# Table of density, formation energy, maximum atomic spin moment and mean nearest-neighbour distance for crystals of space group R-3m that contain tellurium

For 8 crystals of space group R-3m that contain tellurium, the density, formation energy, maximum atomic spin moment and mean nearest-neighbour distance were calculated with PBE, using VASP, and are summarised in the table.

| crystal | density (g/cm³) | formation energy (eV/atom) | max. spin moment of an atom (μB) | mean nearest-neighbour distance (Å) |
|---|---|---|---|---|
| EuPbTe2 | 7.159 | −1.03 | 6.637 | 3.2849 |
| Eu2TeSe | 6.764 | −1.86 | 6.606 | 3.1180 |
| Eu2TeO | 7.716 | −2.02 | 6.600 | 2.7862 |
| EuZnTe2 | 6.582 | −0.83 | 6.587 | 3.0371 |
| MnCdTe2 | 6.628 | −0.18 | 4.101 | 2.9349 |
| MnCuTe2 | 6.997 | −0.04 | 3.903 | 2.8023 |
| NaCrTe2 | 5.149 | −0.50 | 3.093 | 2.8900 |
| MgCr4Te8 | 5.875 | −0.25 | 3.041 | 2.7425 |

A larger mean nearest-neighbour distance mostly goes with a larger maximum atomic spin moment. One departure from this is found for MnCdTe2 compared with Eu2TeO. The mean nearest-neighbour distance is larger for MnCdTe2 (2.9349 Å against 2.7862 Å), but the maximum atomic spin moment is smaller (4.101 μB against 6.600 μB). For Eu2TeO (2.7862 Å) and MnCuTe2 (2.8023 Å), the mean nearest-neighbour distance is nearly the same, whereas the maximum atomic spin moment is 6.600 μB for the former and 3.903 μB for the latter.